A table of maximum zone-centre phonon frequency without LO shift and minimum direct gap for crystals that contain oxygen

Below you will find 8 crystals that contain oxygen. Their maximum zone-centre phonon frequency without LO shift and minimum direct gap were calculated with r2SCAN+rVV10, and VASP was the program used.

```
crystal	max. phonon at Γ, no LO shift (cm⁻¹)	minimum direct gap (eV)
SnPbO2 (P4mm)	457	2.01
AgIO4 (I-42m)	811	0.92
HgAs2O6 (P-31m)	744	2.20
ZrSnO4 (Cmmm)	779	2.81
GeO (P4/nmm)	517	2.19
KMgBO3 (P6_3/mmc)	1192	4.99
AlClO (Pmmn)	827	6.94
CO (P2_13)	2184	6.34
```

Next, compare minimum direct gap and maximum zone-centre phonon frequency without LO shift. In this table, a larger minimum direct gap usually goes along with a higher maximum zone-centre phonon frequency without LO shift. Looking closely, HgAs2O6 and AgIO4 do not fit the pattern. The minimum direct gap is 2.20 eV for HgAs2O6 and 0.92 eV for AgIO4, while the maximum zone-centre phonon frequency without LO shift is 744 cm⁻¹ for HgAs2O6 and 811 cm⁻¹ for AgIO4, so the maximum zone-centre phonon frequency without LO shift of HgAs2O6 is lower. A quick scan shows that the minimum direct gap ranges from 0.92 eV for AgIO4 up to 6.94 eV for AlClO.